Calculated with MACE-MPA-0+D3(BJ) in MACE, the transverse speed of sound and density of 10 crystals that contain indium are collected in the table below.

| crystal | transverse speed of sound (km/s) | density (g/cm³) |
|---|---|---|
| ScInN2 (Fd-3m) | 4.157 | 6.6 |
| AlInO3 (R-3c) | 2.992 | 6.3 |
| InAgTeS (C2) | 1.329 | 5.6 |
| ScAl2InN4 (Pmmm) | 5.120 | 5.4 |
| GaInCdSe4 (I-4) | 1.841 | 5.4 |
| GaInAs2 (P3m1) | 2.147 | 5.4 |
| In2SiGeO7 (Cm) | 3.130 | 5.3 |
| Sc2Al2InN5 (I4/mmm) | 5.186 | 5.2 |
| Al5GaIn2O12 (P1) | 3.940 | 4.8 |
| GaIn3P4 (Amm2) | 2.644 | 4.6 |

Sorting by the transverse speed of sound leaves the density without a clear pattern. For the rest of the table the mean transverse speed of sound is 2.575 km/s, compared with 4.821 km/s for the 3 crystals that contain scandium.